For 10 crystals that contain oxygen, the net spin moments per atom were calculated with r2SCAN using VASP 6.6.1, and the results are gathered in the following table. Before these calculations were carried out, the crystal structures had been relaxed with a different method, LDA. The column of mean atomic masses stands apart from the rest, as these values follow from the formula rather than from the calculations.

| crystal | mean atomic mass (u) | net moment per atom (μB) |
|---|---|---|
| MnO (I-4m2) | 35 | 0.00 |
| VIrRu2O8 (Pm) | 48 | 0.06 |
| ZnCu2SnO4 (P-3m1) | 47 | 0.07 |
| TiVO4 (I-4m2) | 27 | 0.17 |
| HfVO4 (Pmc2_1) | 49 | 0.17 |
| ZrRuPb2O6 (Pmm2) | 70 | 0.20 |
| Ca2TiMnO6 (P4/mmm) | 28 | 0.30 |
| NbVO4 (P-4m2) | 35 | 0.33 |
| Y2MnNiO6 (P-6m2) | 39 | 0.39 |
| VMn2AuO4 (Pmmm) | 53 | 1.45 |

No clear relation between the net spin moment per atom and the mean atomic mass emerges from these results. Of all the crystals listed, VMn2AuO4 shows the largest net spin moment per atom (1.45 μB), while the smallest net spin moment per atom belongs to MnO (0.00 μB).